Results for point defects in crystals that contain fluorine: maximum atomic spin moment, maximum gap near the Fermi level and distance to the site's neighbours

The maximum atomic spin moment, maximum gap near the Fermi level and distance to the site's neighbours of 11 point defects in crystals that contain fluorine were computed in GPAW at the PBEsol level and are listed here.

| crystal | crystal structure | defect | max. spin moment of an atom (μB) | max. gap near the Fermi level (eV) | mean distance to neighbours (Å) |
|---|---|---|---|---|---|
| BaIF | P4/nmm | 25% S | 0.430 | 3.2 | 3.8705 |
| SrF2 | fluorite | O-doped, cell of 24 atoms | 0.491 | 5.5 | 2.5023 |
| SrClF | P4/nmm | 25% O | 0.424 | 4.9 | 2.4714 |
| GaF3 | R-3c | 16.7% S | 0.483 | 1.0 | 2.3111 |
| RbMnF3 | cubic perovskite | Cr-doped, cell of 40 atoms | 4.385 | 0.9 | 2.0854 |
| MnF2 | P4_2/mnm | Ni-doped, cell of 24 atoms | 4.415 | 1.0 | 2.0326 |
| Cs2PdF6 | Fm-3m | Ag-doped, cell of 36 atoms | 0.411 | 1.2 | 1.9806 |
| CrF3 | R-3c | Mn-doped, cell of 32 atoms | 3.890 | 0.8 | 1.9692 |
| Mg4H7F | Amm2 | Ag-doped, cell of 24 atoms | 0.256 | 2.4 | 1.9262 |
| BeF2 | P3_121 | 16.7% Li | 0.193 | 7.4 | 1.8717 |
| CaCrF4 | I4/mcm | H-doped, cell of 24 atoms | 3.436 | 1.6 | 1.7464 |

At 7.4 eV, the maximum gap near the Fermi level of BeF2 with 16.7% Li is the largest in the set, and at 0.8 eV, that of Mn-doped CrF3 is the smallest. In most pairs, the crystal with the larger maximum atomic spin moment has the smaller maximum gap near the Fermi level.

O-doped SrF2 and Ag-doped Cs2PdF6 run against this tendency: O-doped SrF2 has the larger maximum atomic spin moment (0.491 μB against 0.411 μB), yet its maximum gap near the Fermi level is larger, 5.5 eV against 1.2 eV. O-doped SrF2 and GaF3 with 16.7% S have nearly the same maximum atomic spin moment, 0.491 μB and 0.483 μB, but clearly different maximum gaps near the Fermi level: 5.5 eV and 1.0 eV.